**Results for crystals of space group P-3m1: formation energy and minimum direct gap**

Using VASP at the PBE+D3(BJ) level, I obtained the formation energy and minimum direct gap of 7 crystals of space group P-3m1, as listed below.

| crystal | formation energy (eV/atom) | minimum direct gap (eV) |
|---|---|---|
| CdF2 | −2.14 | 2.7 |
| Hf2SeS3 | −1.61 | 1.3 |
| Hf2SnS6 | −1.31 | 1.6 |
| CdCl2 | −1.18 | 3.6 |
| CdBr2 | −1.07 | 2.8 |
| CdI2 | −0.86 | 2.3 |
| SiSn4Se10 | −0.33 | 0.7 |

In this table CdCl2 has the largest minimum direct gap, 3.6 eV, and SiSn4Se10 the smallest, 0.7 eV. Knowing the formation energy of a crystal in this table tells me little about its minimum direct gap. When I follow one element down its group, the minimum direct gap does not move consistently up or down: CdF2 2.7 eV, CdCl2 3.6 eV, CdBr2 2.8 eV, CdI2 2.3 eV.